## Worked example: density of states near the Fermi level and substitution energy of point defects in crystals that contain ruthenium

Consider the following 12 point defects in crystals that contain ruthenium. Their density of states near the Fermi level and substitution energy were calculated using VASP 6.6.1 at the PBE level, and the results are given in the table.

| crystal | crystal structure | defect | DOS within 0.4 eV of the Fermi level (states/eV per atom) | substitution energy (eV) |
|---|---|---|---|---|
| LaRu2 | cubic Laves | Cu-doped, cell of 24 atoms | 1.29 | -0.542 |
| Ru | fcc | Ni-doped, cell of 27 atoms | 1.08 | 0.136 |
| AlAgRhRu | F-43m | Mn-doped, cell of 32 atoms | 1.00 | -0.781 |
| Ru3Re | P6_3/mmc | Cd-doped, cell of 24 atoms | 0.89 | 2.297 |
| TaNbRu2 | P4/mmm | Zr-doped, cell of 32 atoms | 0.86 | -0.237 |
| AlRu | CsCl type | Ir-doped, cell of 32 atoms | 0.72 | -0.835 |
| LaRuSi | P4/nmm | As-doped, cell of 24 atoms | 0.68 | -0.197 |
| LuRu2Si2 | I4/mmm | Ge-doped, cell of 25 atoms | 0.49 | 0.710 |
| RuWO4 | Cmmm | F-doped, −2% biaxial strain in the (010) plane, cell of 24 atoms | 0.43 | 0.340 |
| Co4RuSi10 | Immm | Fe-doped, cell of 30 atoms | 0.43 | 0.551 |
| NiRuSi4 | P4/mmm | Mn-doped, cell of 24 atoms | 0.42 | 0.591 |
| Ta3Ru5B2 | P4/mbm | Ti-doped, cell of 40 atoms | 0.23 | -0.892 |

No clear tendency links the substitution energies to the densities of states near the Fermi level of these crystals. At one end of the range of substitution energies stands Cd-doped Ru3Re, with 2.297 eV. At the other end is Ti-doped Ta3Ru5B2, with -0.892 eV.